## Crystals that contain boron: minimum direct gaps

We use VASP to calculate, with r2SCAN, the minimum direct gaps of 10 crystals that contain boron. The table collects the results. Before these calculations, we relax the crystal structures with LDA. Unlike the other columns, the mean atomic mass is not a calculated result but follows from the formula.

| crystal | structure | mean atomic mass (u) | minimum direct gap (eV) |
|---|---|---|---|
| Al2InBSb4 | Pm | 83 | 0.27 |
| Al2InBAs4 | Pm | 60 | 0.82 |
| LiBSe2 | P3m1 | 44 | 0.40 |
| B3SbAsP | P3m1 | 43 | 1.71 |
| AlIn3B2N6 | P31m | 40 | 1.27 |
| Al2InBP4 | Pm | 38 | 0.99 |
| TaNbB2O8 | I-4m2 | 35 | 3.57 |
| NbBO4 | I4_1/amd | 28 | 3.31 |
| B3PN2 | Imm2 | 15 | 0.79 |
| AlB5N6 | Cm | 14 | 6.16 |

The mean atomic mass and the minimum direct gap mostly move in opposite directions in this table. B3SbAsP and B3PN2 break the tendency. The mean atomic mass is higher for B3SbAsP (43 u, against 15 u), while the minimum direct gap is larger for B3SbAsP (1.71 eV, against 0.79 eV). If we take the 4 crystals that contain indium, their minimum direct gap averages 0.84 eV. The rest average 2.66 eV. Each step down the group lowers the minimum direct gap: Al2InBP4 0.99 eV, Al2InBAs4 0.82 eV, Al2InBSb4 0.27 eV.